Calculated formation energy, band gap and lattice parameter a of crystals of space group F-43m that contain iridium

The following table contains the calculated formation energy, band gap and lattice parameter a for 6 crystals of space group F-43m that contain iridium. All values were obtained with r2SCAN in VASP 6.6.1.

| crystal | formation energy (eV/atom) | band gap (eV) | a (Å) |
|---|---|---|---|
| ZrMnIrGe | −0.3769 | 0.8 | 6.197 |
| HfMnIrGe | −0.4262 | 0.5 | 6.155 |
| TiMnIrGe | −0.5223 | 0.5 | 5.975 |
| HfAlIrRu | −1.0819 | 0.2 | 6.242 |
| TaAlAgIr | −0.3223 | 0.2 | 6.331 |
| TiAlIr4 | −0.2210 | 0.0 | 7.241 |

The band gap tended to be smaller where the lattice parameter a was larger, with some exceptions. Compared with TiMnIrGe, ZrMnIrGe had a larger lattice parameter a (6.197 Å against 5.975 Å) but a larger band gap (0.8 eV against 0.5 eV), contrary to the trend. With 6.197 Å and 6.242 Å, ZrMnIrGe and HfAlIrRu hardly differed in lattice parameter a. Their band gap, however, was 0.8 eV and 0.2 eV.